Density of states near the Fermi level, volume per atom and density of crystals that contain copper

The table holds 9 crystals that contain copper with their density of states near the Fermi level, volume per atom and density, all calculated with PBEsol using VASP 6.6.1.

```
crystal,structure,DOS within 0.2 eV of the Fermi level (states/eV per atom),volume per atom (Å³),density (g/cm³)
Cu2AgAu,P4/mmm,0.3,14.1,12.70
Cu2PdSn,Heusler,0.3,14.5,10.10
NiCu2Sn,Pm,0.4,13.3,9.51
Mn2NiCu,R3m,1.2,10.6,9.10
CuHgO2,P3m1,0.8,13.7,8.97
TiCu7,P-6m2,0.5,12.0,8.54
NiCuSbAs,P3m1,0.4,16.4,8.09
Cu2AuSbO4,P2/m,0.5,13.1,8.06
CaZn4Cu,Cmmm,0.4,16.3,6.20
```

Crystals with a larger volume per atom mostly have a lower density of states near the Fermi level, though not in every case. I note NiCuSbAs as an exception. Against Cu2AgAu, it has the larger volume per atom (16.4 Å³ against 14.1 Å³), while its density of states near the Fermi level is higher (0.4 states/eV per atom against 0.3 states/eV per atom). Of all rows, NiCuSbAs shows the largest volume per atom, at 16.4 Å³. The smallest volume per atom belongs to Mn2NiCu, at 10.6 Å³.